This table covers 6 point defects in crystals that contain sulfur. Its columns hold the outward shift of the neighbours, maximum shift of a host atom and density of states near the Fermi level, which we obtain from GFN1-xTB calculations in tblite 0.8.0.

```json
[
  {"crystal": "NbWMo2S8", "crystal structure": "Pmm2", "defect": "S-on-Mo antisite (site 1 of 2), cell of 24 atoms", "mean outward shift of neighbours (Å)": -0.02, "max. shift of a host atom (Å)": 0.33, "DOS within 0.4 eV of the Fermi level (states/eV per atom)": 0.438},
  {"crystal": "NbS2", "crystal structure": "–", "defect": "S vacancy, sheet, cell of 35 atoms", "mean outward shift of neighbours (Å)": 0.41, "max. shift of a host atom (Å)": 0.41, "DOS within 0.4 eV of the Fermi level (states/eV per atom)": 0.781},
  {"crystal": "NbMoS4", "crystal structure": "P-3m1", "defect": "Nb vacancy, cell of 35 atoms", "mean outward shift of neighbours (Å)": -0.06, "max. shift of a host atom (Å)": 0.29, "DOS within 0.4 eV of the Fermi level (states/eV per atom)": 0.488},
  {"crystal": "TaMo3Se2S6", "crystal structure": "Pm", "defect": "S vacancy (site 5 of 6), cell of 23 atoms", "mean outward shift of neighbours (Å)": -0.13, "max. shift of a host atom (Å)": 0.18, "DOS within 0.4 eV of the Fermi level (states/eV per atom)": 0.372},
  {"crystal": "NbW2MoS8", "crystal structure": "P3m1", "defect": "S vacancy (site 8 of 8), cell of 35 atoms", "mean outward shift of neighbours (Å)": -0.12, "max. shift of a host atom (Å)": 0.14, "DOS within 0.4 eV of the Fermi level (states/eV per atom)": 0.306},
  {"crystal": "NbW2S6", "crystal structure": "–", "defect": "S vacancy (next to 2 Nb and 1 W), sheet, cell of 26 atoms", "mean outward shift of neighbours (Å)": -0.11, "max. shift of a host atom (Å)": 0.21, "DOS within 0.4 eV of the Fermi level (states/eV per atom)": 0.446}
]
```

On the whole, the crystals with the larger outward shift of the neighbours also have the larger maximum shift of a host atom. The tendency fails for the S vacancy in NbW2MoS8 against the S vacancy in TaMo3Se2S6: the outward shift of the neighbours of the S vacancy in NbW2MoS8 is larger (−0.12 Å versus −0.13 Å), and still its maximum shift of a host atom is smaller (0.14 Å versus 0.18 Å). We find the largest outward shift of the neighbours for the S vacancy in NbS2, at 0.41 Å, and the smallest outward shift of the neighbours for the S vacancy in TaMo3Se2S6, at −0.13 Å.